### Films with (110) faces: calculated minimum direct gap and mean nearest-neighbour distance

We calculated minimum direct gap and mean nearest-neighbour distance for 11 films with (110) faces. The method was PBE, and the program was the unnamed code.

```
crystal	crystal structure	film	minimum direct gap (eV)	mean nearest-neighbour distance (Å)
InSb(110)	zinc blende	14.1 Å	0.409	2.860
Sc2AlN3(110)	I4/mmm	6.6 Å	0.871	2.065
InAgSe2(110)	I-42d	10.9 Å	0.909	2.602
InP(110)	zinc blende	6.3 Å	1.149	2.560
MgSe(110)	rock salt	11.7 Å	1.193	2.629
AlB2P3(110)	Cmc2_1	15.5 Å	1.456	2.030
CsAu(110)	CsCl type	9.3 Å	1.669	3.740
AlP(110)	zinc blende	15.6 Å	1.683	2.364
BeS(110)	zinc blende	5.2 Å	2.509	2.048
HfO2(110)	P4_2/mnm	10.4 Å	2.908	2.031
RbKCl2(110)	P4/mmm	19.7 Å	4.766	3.235
```

Knowing the mean nearest-neighbour distance of a crystal here says little about its minimum direct gap.